# Data on elastic constant C44, lattice parameter a and elastic constant C11 for crystals of space group I-42d

This table contains calculated elastic constant C44, lattice parameter a and elastic constant C11 for 6 crystals of space group I-42d. Method: optB88-vdW. Program: CP2K 2026.2.

| crystal | C44 (GPa) | a (Å) | C11 (GPa) |
|---|---|---|---|
| AgAsN2 | 48.4 | 5.1486 | 170.33 |
| ZnGeP2 | 45.6 | 5.5269 | 116.31 |
| CdGeAs2 | 33.7 | 6.0910 | 75.91 |
| AlGaBi2 | 25.9 | 6.4563 | 54.70 |
| InCuTe2 | 23.4 | 6.3415 | 58.38 |
| CdPbAs2 | 23.2 | 6.3164 | 54.88 |

The lattice parameter a is largest for AlGaBi2 (6.4563 Å) and smallest for AgAsN2 (5.1486 Å). A higher elastic constant C11 mostly goes with a smaller lattice parameter a in this set. The tendency does not hold in every case. Compare InCuTe2 and CdPbAs2: the former has the higher elastic constant C11 (58.38 GPa against 54.88 GPa), but its lattice parameter a is larger (6.3415 Å against 6.3164 Å).